## Computed band gaps of crystals that contain nitrogen

The band gaps in the following table were computed in VASP 6.6.1 with HSE06, for 8 crystals that contain nitrogen. These values were computed on structures that had already been relaxed with PBEsol. I added the mean atomic mass for comparison. It comes from the formula, not from the calculations.

| crystal | structure | mean atomic mass (u) | band gap (eV) |
|---|---|---|---|
| InB3N4 | P-43m | 25 | 4.7 |
| YSc2Ga3N6 | P3m1 | 39 | 1.8 |
| ScGaN2 | P-3m1 | 36 | 1.6 |
| V3Ga3N8 | Pm | 34 | 1.5 |
| InBPN | R3m | 43 | 0.9 |
| AlIn3SbN3 | Pmm2 | 67 | 0.0 |
| WN | wurtzite | 99 | 0.0 |
| Co3N2 | I4/mmm | 41 | 0.0 |

As a rule, a larger band gap goes with a lower mean atomic mass in this table, with some exceptions. YSc2Ga3N6 and V3Ga3N8 go against this. The band gap of YSc2Ga3N6 is larger (1.8 eV against 1.5 eV), but its mean atomic mass is higher than that of V3Ga3N8 (39 u against 34 u).